The following table contains calculated volume per atom, effective electron mass and density for 10 crystals that contain magnesium. All calculations used PBE and were run in CP2K 2026.2.

| crystal | structure | volume per atom (Å³) | electron mass (mₑ) | density (g/cm³) |
|---|---|---|---|---|
| MgGa2Se2S2 | C2 | 24.66 | 0.21 | 3.711 |
| BaMgZrHfO6 | Pmmm | 14.28 | 0.39 | 6.130 |
| La2MgO4 | I4/mmm | 14.01 | 0.49 | 6.200 |
| Mg2Zn3CdO6 | Cm | 13.22 | 0.20 | 4.742 |
| CaMgO2 | R-3m | 11.99 | 0.36 | 3.338 |
| Mg4PdO6 | R-3c | 11.30 | 0.54 | 4.002 |
| MgSiO3 | R-3c | 11.10 | 0.37 | 3.003 |
| MgZnF4 | I4_1/amd | 10.84 | 0.46 | 4.228 |
| MgZnSiSnO6 | R3 | 10.77 | 0.30 | 5.124 |
| Mg2SiGeO6 | R3 | 9.70 | 0.38 | 4.199 |

We find no consistent trend linking the effective electron mass to the density among the entries listed. The effective electron mass ranges from 0.20 mₑ for Mg2Zn3CdO6 to 0.54 mₑ for Mg4PdO6.